**Results for crystals of space group P3m1 that contain oxygen: density, volume per atom and maximum zone-centre phonon frequency without LO shift**

The density, volume per atom and maximum zone-centre phonon frequency without LO shift of 8 crystals of space group P3m1 that contain oxygen were computed with SevenNet-0. SevenNet 0.13.0 was used for all runs, and the table shows the results.

```
crystal  density (g/cm³)  volume per atom (Å³)  max. phonon at Γ, no LO shift (cm⁻¹)
Ba2TeO              4.18                  41.5                                   279
ZnSnO2              5.55                  16.2                                   443
CrNiO2              6.12                   9.7                                   465
GdLuO3              9.29                  13.6                                   507
LuYO3               7.78                  13.3                                   510
BaSnCO              5.80                  20.3                                   527
NaLiSO              1.97                  16.5                                   881
AuBO2               9.64                  10.3                                  1616
```

The volume per atom ranges from 9.7 Å³ for CrNiO2 to 41.5 Å³ for Ba2TeO. In general, a higher density goes with a smaller volume per atom.

GdLuO3 and CrNiO2 break the tendency. With 9.29 g/cm³, GdLuO3 has a higher density than CrNiO2, which has 6.12 g/cm³. Yet the volume per atom of GdLuO3, 13.6 Å³, is larger than that of CrNiO2, 9.7 Å³. Why is GdLuO3 denser than CrNiO2? Its atoms take up more room, but they are heavier. The mean atomic mass is 76.04 u for GdLuO3 and 35.67 u for CrNiO2. This explains the result.